The 12 point defects in crystals that contain aluminium below are listed with their maximum shift of a host atom, outward shift of the neighbours and defect formation energy, computed by MACE-MPA-0 in MACE.

| crystal | crystal structure | defect | max. shift of a host atom (Å) | mean outward shift of neighbours (Å) | defect formation energy (eV) |
|---|---|---|---|---|---|
| YAlO3 | Pnma | Al-on-Y antisite, cell of 40 atoms | 0.49 | -0.10 | 3.4 |
| Al2Ga3InP6 | P3m1 | P vacancy (site 3 of 6), cell of 35 atoms | 0.39 | -0.29 | 2.9 |
| AlGa3In2P6 | Cm | Ga vacancy (site 3 of 3), cell of 23 atoms | 0.22 | -0.16 | 3.0 |
| Al12W | Im-3 | Al vacancy, cell of 25 atoms | 0.17 | -0.04 | 1.3 |
| Al2Ga4As3P3 | P3m1 | Al-on-P antisite (site 3 of 3), cell of 36 atoms | 0.14 | 0.10 | 2.1 |
| AlGa2N3 | Cmc2_1 | N vacancy (site 2 of 3), cell of 23 atoms | 0.12 | -0.08 | 3.8 |
| GaAlP2 | P3m1 | P-on-Al antisite, cell of 36 atoms | 0.11 | -0.08 | 2.5 |
| InAlSb2 | P-4m2 | Sb-on-In antisite, cell of 32 atoms | 0.08 | 0.08 | 1.0 |
| ZnAl2Ga2Pt | R3m | Pt-on-Zn antisite, cell of 24 atoms | 0.07 | -0.03 | -2.4 |
| Al3FeCo4 | Im-3m | Co vacancy, cell of 31 atoms | 0.07 | -0.05 | 1.3 |
| Al3CuPt | P3m1 | Cu-on-Pt antisite, cell of 30 atoms | 0.03 | -0.03 | 2.1 |
| Zn2Al5 | C2/m | Zn-on-Al antisite (next to 10 Al and 2 Zn), cell of 35 atoms | 0.02 | -0.01 | 0.1 |

Extremes of defect formation energy: maximum 3.8 eV (the N vacancy in AlGa2N3), minimum -2.4 eV (the Pt-on-Zn antisite in ZnAl2Ga2Pt). Crystals with a larger outward shift of the neighbours tend to have a lower defect formation energy. A deviation: the Al-on-P antisite in Al2Ga4As3P3 has outward shift of the neighbours 0.10 Å and defect formation energy 2.1 eV, while the Pt-on-Zn antisite in ZnAl2Ga2Pt has outward shift of the neighbours -0.03 Å and defect formation energy -2.4 eV. Although the outward shift of the neighbours of the Al-on-P antisite in Al2Ga4As3P3 is larger, its defect formation energy is higher. All defects are taken as neutral, and their energies are for atoms exchanged with the pure elements.